Density and volume per atom for a set of crystals with the cubic Laves structure that contain aluminium

The density and volume per atom given here for 10 crystals with the cubic Laves structure that contain aluminium came from PBE calculations run in VASP. The mean atomic mass was worked out from the formula and was not part of the computed results.

| crystal | mean atomic mass (u) | density (g/cm³) | volume per atom (Å³) |
|---|---|---|---|
| AlO2 | 19.66 | 3.2 | 10.14 |
| Al2Co | 37.63 | 4.5 | 13.92 |
| Al2Ni | 37.55 | 4.3 | 14.61 |
| Al2Fe | 36.60 | 4.1 | 14.73 |
| BeAl2 | 20.99 | 2.2 | 15.97 |
| Zn2Al | 52.58 | 5.4 | 16.17 |
| Ti2Al | 40.91 | 4.0 | 17.09 |
| AlCd2 | 83.93 | 6.0 | 23.13 |
| CsAl2 | 62.29 | 3.5 | 29.60 |
| Ba2Al | 100.55 | 3.8 | 43.48 |

The volume per atom ranged from 10.14 Å³ for AlO2 to 43.48 Å³ for Ba2Al. A larger volume per atom tended to go with a higher mean atomic mass in this table. An example that did not follow was BeAl2 against Al2Co. The volume per atom was 15.97 Å³ for BeAl2 and 13.92 Å³ for Al2Co, yet the mean atomic mass of BeAl2 (20.99 u) was lower than that of Al2Co (37.63 u).